We consider 6 crystals of space group Ibam. Their formation energy, effective electron mass and minimum direct gap were computed in GPAW at the PBE level and are listed below.

```
crystal,formation energy (eV/atom),electron mass (mₑ),minimum direct gap (eV)
MgSiO3,-2.719,0.49,4.78
ZnSiO3,-2.173,0.46,3.55
Na2ZnO2,-1.341,0.30,1.42
ZnSnO3,-1.333,0.29,1.45
Na2ZnS2,-0.997,0.25,2.37
Na2ZnSe2,-0.939,0.19,1.81
```

The effective electron mass reaches its maximum for MgSiO3 and its minimum for Na2ZnSe2. The two values are 0.49 mₑ and 0.19 mₑ. Sorted by effective electron mass, the crystals stand in exactly the reverse order from that by formation energy. There is no exception.